# Progress table: density of states near the Fermi level and work function of films with (110) faces

I have now computed density of states near the Fermi level and work function for 7 films with (110) faces with LDA, running CP2K, and the results are collected in the following table. The starting point was a set of structures relaxed earlier with PBE.

```
crystal,crystal structure,film,DOS within 0.2 eV of the Fermi level (states/eV per atom),work function (eV)
LaHg(110),CsCl type,16.6 Å,1.282,3.325
Ti3Co2Mo(110),Fmm2,6.4 Å,1.268,4.320
TiMoSi2Ge2(110),F222,8.4 Å,0.587,4.451
TiVGe4(110),F222,4.3 Å,0.537,4.657
ZnCu(110),CsCl type,4.2 Å,0.497,4.707
Al2Cu(110),Immm,6.8 Å,0.377,4.332
InN(110),rock salt,8.3 Å,0.279,4.884
```

On the whole, a smaller work function is mostly found in the crystals whose density of states near the Fermi level is higher. The trend does not hold for TiVGe4(110) and Al2Cu(110). Although the density of states near the Fermi level of TiVGe4(110) is higher (0.537 states/eV per atom compared with 0.377 states/eV per atom), its work function of 4.657 eV is larger than the 4.332 eV of Al2Cu(110). I compared LaHg(110) and Ti3Co2Mo(110), whose density of states near the Fermi level is almost the same at 1.282 states/eV per atom and 1.268 states/eV per atom. Their work function, however, is clearly different, 3.325 eV for the first and 4.320 eV for the second.